Calculated Fermi velocity and density of states near the Fermi level of crystals of four elements

Listed below are 15 crystals of four elements together with their Fermi velocity and density of states near the Fermi level, as calculated with PBEsol in CP2K. All structures were first relaxed with PBE and then used as they were. The mean atomic mass column needs no calculation, since it is fixed by the formula of each crystal. Not every crystal considered here need be one that can be made. Some exist only on paper, and calculations of this kind cannot settle the question.

| crystal | structure | mean Fermi velocity (×10⁵ m/s) | DOS within 0.2 eV of the Fermi level (states/eV per atom) | mean atomic mass (u) |
|---|---|---|---|---|
| HfGeSnC | Pmm2 | 4.27 | 0.5 | 95.5 |
| ZrNbSiB | R3m | 3.91 | 0.4 | 55.8 |
| TaNbSiC | R3m | 5.11 | 0.7 | 78.5 |
| NbVCN | R3m | 4.57 | 0.4 | 42.5 |
| VWCN | R3m | 4.52 | 0.4 | 65.2 |
| TaWSiC | R3m | 4.26 | 0.7 | 101.2 |
| GeSnPbC | Pmm2 | 6.92 | 0.3 | 102.6 |
| TiZnNiCu | P4mm | 3.11 | 0.7 | 58.9 |
| SnGeSiC | Pmm2 | 8.24 | 0.3 | 57.9 |
| ZnCuSeS | P3m1 | 3.98 | 0.5 | 60.0 |
| CaTiPN | R3m | 5.13 | 0.2 | 33.2 |
| TaVSiC | R3m | 3.56 | 0.9 | 68.0 |
| TaNbCN | P3m1 | 3.74 | 0.5 | 75.0 |
| ZrNbSiGe | R3m | 3.63 | 0.6 | 71.2 |
| ZrNbCN | R3m | 6.68 | 0.3 | 52.5 |

In this set, no crystal exceeds SnGeSiC in Fermi velocity (8.24 ×10⁵ m/s), and none falls below TiZnNiCu (3.11 ×10⁵ m/s). There is a general tendency for the density of states near the Fermi level to be lower where the Fermi velocity is higher.

One exception is TaNbSiC: its Fermi velocity of 5.11 ×10⁵ m/s is higher than that of ZrNbSiB (3.91 ×10⁵ m/s), but its density of states near the Fermi level, 0.7 states/eV per atom, is higher than the 0.4 states/eV per atom of ZrNbSiB. Another case is TaWSiC compared with TaNbCN. Although TaWSiC has a higher Fermi velocity (4.26 ×10⁵ m/s versus 3.74 ×10⁵ m/s), its density of states near the Fermi level (0.7 states/eV per atom) is higher than that of TaNbCN (0.5 states/eV per atom).